Crystals of two elements: mean nearest-neighbour distance and density

The values in the table are computed ones: the mean nearest-neighbour distance and density of 12 crystals of two elements, from MACE-MPA-0 runs in MACE 0.3.16. The mean atomic mass is included for reference and is simply worked out from the formula of each crystal.

```
crystal              mean atomic mass (u)  mean nearest-neighbour distance (Å)  density (g/cm³)
InSn (P4/mmm)                       116.8                               3.3169             7.08
Bi4P (I4/mmm)                       173.4                               3.1985            10.05
LaIr2 (cubic Laves)                 174.5                               2.8983            14.93
Ta3W (P4/mmm)                       181.7                               2.8295            17.02
Pt2Ge (P6_3/mmc)                    154.3                               2.6177            16.35
TiCu (P4/nmm)                        55.7                               2.5978             6.42
Fe4Pt (R-3m)                         83.7                               2.4927            10.78
Nb5C6 (P6_3/mcm)                     48.8                               2.2125             6.68
VN (NiAs type)                       32.5                               2.0820             6.05
Ti4O5 (I4/m)                         30.2                               2.0467             4.87
TaO2 (P4_2/mnm)                      71.0                               1.9999             9.86
WN (zinc blende)                     98.9                               1.9767            13.81
```

If you compare two crystals from the table, the one with the higher mean atomic mass usually also has the larger mean nearest-neighbour distance. An example that breaks the trend is WN, which has a higher mean atomic mass than Nb5C6 (98.9 u and 48.8 u) but a mean nearest-neighbour distance that is smaller (1.9767 Å and 2.2125 Å). Sorted from the largest mean nearest-neighbour distance to the smallest mean nearest-neighbour distance, the list starts with InSn at 3.3169 Å and ends with WN at 1.9767 Å.